# Calculated maximum gap near the Fermi level and maximum atomic spin moment for point defects in crystals that contain oxygen

The table lists maximum gap near the Fermi level and maximum atomic spin moment for 13 point defects in crystals that contain oxygen. All values were calculated with PW91 in GPAW 26.7.0. Geometries were not relaxed here. They were taken from a relaxation with PBE.

| crystal | crystal structure | defect | max. gap near the Fermi level (eV) | max. spin moment of an atom (μB) |
|---|---|---|---|---|
| Na5MnO4 | Pmn2_1 | 12.5% N | 0.35 | 3.334 |
| Si3SnO8 | P2/m | 12.5% N | 1.98 | 0.300 |
| GeSn3O8 | Pmm2 | Sn vacancy (site 6 of 6), cell of 23 atoms | 0.50 | 0.452 |
| MgZnSi2O6 | R3 | 25% Ga | 3.84 | 0.091 |
| CsClO4 | F-43m | Cs vacancy, cell of 23 atoms | 5.50 | 0.050 |
| Li2TaNbO6 | R3 | Li-on-Nb antisite, cell of 40 atoms | 2.66 | 0.519 |
| Mg2TiO4 | spinel | Mg-on-Ti antisite, cell of 28 atoms | 3.74 | 0.236 |
| Li5SbO5 | C2/m | Li vacancy (site 2 of 3), cell of 32 atoms | 2.77 | 0.086 |
| Al3GaO6 | R3 | Hg-doped, cell of 40 atoms | 3.24 | 0.162 |
| AlGa3O6 | R3 | Al vacancy, cell of 39 atoms | 2.76 | 0.250 |
| TiSnPb2O6 | I4mm | 8.33% F | 1.24 | 0.226 |
| GeO2 | C2 | Sb-doped, cell of 24 atoms | 1.37 | 0.186 |
| HfGeO4 | P6_3mc | Bi-doped, cell of 36 atoms | 3.56 | 0.155 |

The Cs vacancy in CsClO4 has the largest maximum gap near the Fermi level in the table, 5.50 eV. Na5MnO4 with 12.5% N has the smallest maximum gap near the Fermi level, 0.35 eV. Maximum gap near the Fermi level and maximum atomic spin moment tend to move in opposite directions. Where the maximum gap near the Fermi level is larger, the maximum atomic spin moment is mostly smaller. Compare the Li-on-Nb antisite in Li2TaNbO6 with TiSnPb2O6 with 8.33% F. The Li-on-Nb antisite in Li2TaNbO6 has the larger maximum gap near the Fermi level (2.66 eV against 1.24 eV), but its maximum atomic spin moment is larger (0.519 μB against 0.226 μB).